Surface energy and mean nearest-neighbour distance of films that contain indium

The table we put together listed the surface energy and mean nearest-neighbour distance of 6 films that contain indium, all calculated with SevenNet-0 in SevenNet.

```
crystal            crystal structure    film  surface energy (J/m²)  mean nearest-neighbour distance (Å)
In2TeSe(110)                  P4/mmm   9.2 Å                   0.09                                2.919
InSb(110)                zinc blende  11.7 Å                   0.32                                2.844
AlInBiSb(11-20)                  R3m   9.2 Å                   0.35                                2.738
Al2In3As4P(11-20)                R3m   8.4 Å                   0.42                                2.527
GaInP2(11-20)                   R-3m   5.6 Å                   0.65                                2.525
ScAlInN3(11-20)                 P3m1   6.2 Å                   1.39                                2.006
```

In this table the order by surface energy was the order by mean nearest-neighbour distance read backwards. The highest surface energy in the table belonged to ScAlInN3(11-20) (1.39 J/m²), and the lowest surface energy belonged to In2TeSe(110) (0.09 J/m²).